Calculations with PBEsol in the unnamed plane-wave code yield the maximum gap near the Fermi level and change in volume per atom for 19 point defects in crystals that contain indium. These values make up the table.

| crystal | crystal structure | defect | max. gap near the Fermi level (eV) | change in volume (%) |
|---|---|---|---|---|
| GaInF6 | R-3 | Cd-doped, cell of 32 atoms | 4.1 | 0.1 |
| In2Si2O7 | C2/m | H-doped, cell of 44 atoms | 2.9 | 1.5 |
| Al2GaInO6 | Cm | Si-doped, cell of 40 atoms | 2.7 | -2.4 |
| AlInO3 | R32 | Cl-doped, cell of 40 atoms | 2.2 | 4.1 |
| GaInO3 | R3 | 12.5% Zn | 1.7 | -1.4 |
| ScZnInO4 | R3m | Ge-doped, cell of 28 atoms | 1.5 | -1.2 |
| LiInO2 | I4_1/amd | 25% Mg | 1.4 | 2.1 |
| MgInAg2F7 | Imma | Cd-doped, cell of 44 atoms | 1.4 | -0.8 |
| Li2In2SeS3 | C2 | 12.5% Sn | 1.3 | 0.7 |
| Y3ScAl4In4N12 | P3m1 | S-doped, cell of 24 atoms | 1.3 | 4.6 |
| ScInN2 | R-3m | 14.3% Ti, +1.6% biaxial strain in the (0001) plane | 1.3 | -0.9 |
| ScInCu2O4 | C2/m | N-doped, −0.75% biaxial strain in the (001) plane, cell of 32 atoms | 1.3 | 0.2 |
| Mg2InCuS4 | I-42m | Ag-doped, cell of 32 atoms | 1.2 | 1.7 |
| Y3InN4 | I4/mmm | Ga-doped, cell of 32 atoms | 0.8 | -0.3 |
| Ga4In2As3P3 | P1 | Zn-doped, cell of 36 atoms | 0.7 | -1.5 |
| GaIn4P5 | R3m | Zn-doped, cell of 30 atoms | 0.5 | -2.0 |
| InAgS2 | Pna2_1 | Br-doped, cell of 32 atoms | 0.3 | 2.5 |
| Ba2In2O5 | Ima2 | P-doped, cell of 36 atoms | 0.3 | 3.6 |
| ScAlIn3N5 | R3m | O-doped, cell of 30 atoms | 0.2 | 0.9 |

The maximum gap near the Fermi level ranges from 0.2 eV for O-doped ScAlIn3N5 to 4.1 eV for Cd-doped GaInF6. Within this set, knowing the change in volume per atom of a crystal says little about its maximum gap near the Fermi level.